Using UPET at the PET-OMAD-S level, we calculated the Debye temperature and mean nearest-neighbour distance of 8 crystals of three elements. The table summarizes the results.

```
crystal	structure	elastic Debye temperature (K)	mean nearest-neighbour distance (Å)
ScBN2	Pna2_1	684	1.6893
TaNbN2	P-3m1	585	2.2137
TiTa3C4	Pm-3m	549	2.2033
Hf3Ga2Cu4	P-62m	320	2.5143
K2HCl	P4/mmm	263	3.0317
GaAlSb2	P-4m2	257	2.6530
Pt8Si3Ge	P4/mmm	251	2.4659
La4SbP3	Pm-3m	194	3.0647
```

Crystals with a higher Debye temperature tend to have a smaller mean nearest-neighbour distance. K2HCl departs from this trend: its Debye temperature of 263 K exceeds the 251 K of Pt8Si3Ge, yet its mean nearest-neighbour distance of 3.0317 Å is larger than the 2.4659 Å of Pt8Si3Ge. The Debye temperature spans from 194 K for La4SbP3 to 684 K for ScBN2.